Table of elastic constant C44 and elastic constant C11 for elemental crystals

So far I have finished 14 elemental crystals. The table shows their elastic constant C44 and elastic constant C11, all calculated with r2SCAN in VASP.

```
crystal  structure  C44 (GPa)  C11 (GPa)
Tc             fcc        179      455.9
Si          I4/mmm         56      153.7
Sn             fcc         14       49.3
Ga             fcc          4       54.5
Si         diamond         82      169.2
Cd          I4/mmm         29       50.3
Ru             hcp        201      613.4
Co             hcp         86      328.2
Si           Pm-3m         16      186.6
Re             hcp        166      648.0
Sc             fcc         31       61.8
Au          I4/mmm         31      141.0
Te          P3_121         24       20.8
Ir             hcp        104      645.7
```

Of the crystals in the table, Re has the highest elastic constant C11 (648.0 GPa) and Te the lowest elastic constant C11 (20.8 GPa). Broadly, a crystal with a higher elastic constant C44 also has a higher elastic constant C11 in these results. The trend does not hold for Sc and Si (Pm-3m). Although the elastic constant C44 of Sc is higher (31 GPa compared with 16 GPa), its elastic constant C11 of 61.8 GPa is lower than the 186.6 GPa of Si (Pm-3m).